This table collects calculated gap between filled and empty levels and maximum atomic spin moment for 10 point defects in crystals that contain oxygen, obtained with PBE in the unnamed plane-wave code.

| crystal | crystal structure | defect | gap between filled and empty levels (eV) | max. spin moment of an atom (μB) |
|---|---|---|---|---|
| LaCuO2 | R-3m | Cu vacancy, cell of 31 atoms | 0.000 | 0.133 |
| Al2O3 | C2/m | 8.33% Ge | 0.000 | 0.158 |
| SiO2 | P1 | B-doped, cell of 48 atoms | 0.326 | 0.278 |
| Na2MgC2O6 | R-3 | N-doped, cell of 44 atoms | 1.555 | 0.342 |
| SnSiO4 | C222_1 | P-doped, cell of 24 atoms | 1.257 | 0.371 |
| GaInCu2O4 | P-6m2 | O interstitial, cell of 49 atoms | 0.143 | 0.439 |
| Ti4Bi2O11 | C2/m | Bi vacancy, cell of 33 atoms | 0.294 | 0.502 |
| La2Ti2O7 | Cmc2_1 | La vacancy (7-fold site), cell of 43 atoms | 0.103 | 0.516 |
| TiO2 | C2/m | 3.12% N | 0.635 | 0.522 |
| MgZnO2 | P-4m2 | Cu-doped, cell of 32 atoms | 0.000 | 0.572 |

The largest maximum atomic spin moment belongs to Cu-doped MgZnO2, at 0.572 μB, while the Cu vacancy in LaCuO2 has the smallest, at 0.133 μB. For these crystals, knowing the gap between filled and empty levels says little about the maximum atomic spin moment. For the 3 crystals that contain titanium, the mean maximum atomic spin moment comes to 0.513 μB. The remaining crystals have a mean of 0.328 μB.